Iodine vacancies: outward shift of the neighbours, maximum shift of a host atom and defect formation energy

Using SevenNet-0 in SevenNet 0.13.0, the outward shift of the neighbours, maximum shift of a host atom and defect formation energy were calculated for 8 iodine vacancies, and these values make up the table below.

| crystal | crystal structure | defect | mean outward shift of neighbours (Å) | max. shift of a host atom (Å) | defect formation energy (eV) |
|---|---|---|---|---|---|
| SrI2 | Pnma | I vacancy (3-fold site), cell of 23 atoms | 0.24 | 0.362 | -0.86 |
| LaBi2IO4 | P4/mmm | I vacancy, cell of 31 atoms | 0.00 | 0.043 | 1.23 |
| MgCdI4 | – | I vacancy (next to 1 Cd and 2 Mg), sheet, cell of 35 atoms | 0.32 | 0.366 | 1.30 |
| TlI | I4/mmm | I vacancy, +1% biaxial strain in the (001) plane, cell of 31 atoms | 0.18 | 0.190 | 1.42 |
| PbIF | – | I vacancy, sheet, cell of 23 atoms | 0.01 | 0.191 | 1.63 |
| CsRbI2 | R-3m | I vacancy, cell of 27 atoms | 0.30 | 0.362 | 1.71 |
| Hf2Si2PI | P4mm | I vacancy, cell of 23 atoms | 0.01 | 0.031 | 2.57 |
| Li4IN | R-3m | I vacancy, cell of 23 atoms | 0.02 | 0.090 | 2.95 |

At 0.32 Å, the outward shift of the neighbours of the I vacancy in MgCdI4 is the largest in the table, whereas the I vacancy in LaBi2IO4 has the smallest outward shift of the neighbours, with 0.00 Å. The maximum shift of a host atom and the outward shift of the neighbours appear to be linked, since a larger maximum shift of a host atom generally comes with a larger outward shift of the neighbours in this set. The I vacancy in PbIF does not follow this trend, however: its maximum shift of a host atom is larger than that of the I vacancy in Li4IN (0.191 Å against 0.090 Å), yet its outward shift of the neighbours, 0.01 Å, is smaller than the 0.02 Å of the I vacancy in Li4IN. Although the maximum shift of a host atom of the I vacancy in TlI (0.190 Å) is almost equal to that of the I vacancy in PbIF (0.191 Å), the two crystals differ clearly in outward shift of the neighbours, with 0.18 Å and 0.01 Å.

The defect energies refer to neutral defects, where atoms are exchanged with the pure elements.